## Lattice parameter a and density of states near the Fermi level of crystals of space group P4mm that contain ruthenium

For 9 crystals of space group P4mm that contain ruthenium we calculated the lattice parameter a and density of states near the Fermi level with rev-vdW-DF2, using VASP, and the results are collected in the following table.

| crystal | a (Å) | DOS within 0.2 eV of the Fermi level (states/eV per atom) |
|---|---|---|
| Ni3Pt2Ru3 | 3.7620 | 1.34 |
| Ni2Ru2SiGe | 3.5275 | 1.16 |
| TiTaRhRu | 2.9754 | 0.82 |
| CoRuSiGe | 3.1422 | 0.71 |
| CoRuSb2O6 | 3.7473 | 0.60 |
| TaAlRhRu | 3.0051 | 0.60 |
| RuBiO3 | 4.0665 | 0.51 |
| TaCuRhRu | 3.1623 | 0.44 |
| Al3NiCuRu | 2.9870 | 0.38 |

- RuBiO3 has the largest lattice parameter a here, 4.0665 Å, while TiTaRhRu has the smallest lattice parameter a, 2.9754 Å.
- In this table the lattice parameter a and the density of states near the Fermi level are not related in any clear way.
- Ni3Pt2Ru3 and CoRuSb2O6 have nearly the same lattice parameter a (3.7620 Å and 3.7473 Å) but clearly different densities of states near the Fermi level: 1.34 states/eV per atom and 0.60 states/eV per atom.
- Averaged over the 3 crystals that contain tantalum, the lattice parameter a is 3.0476 Å. For the rest it is 3.5387 Å.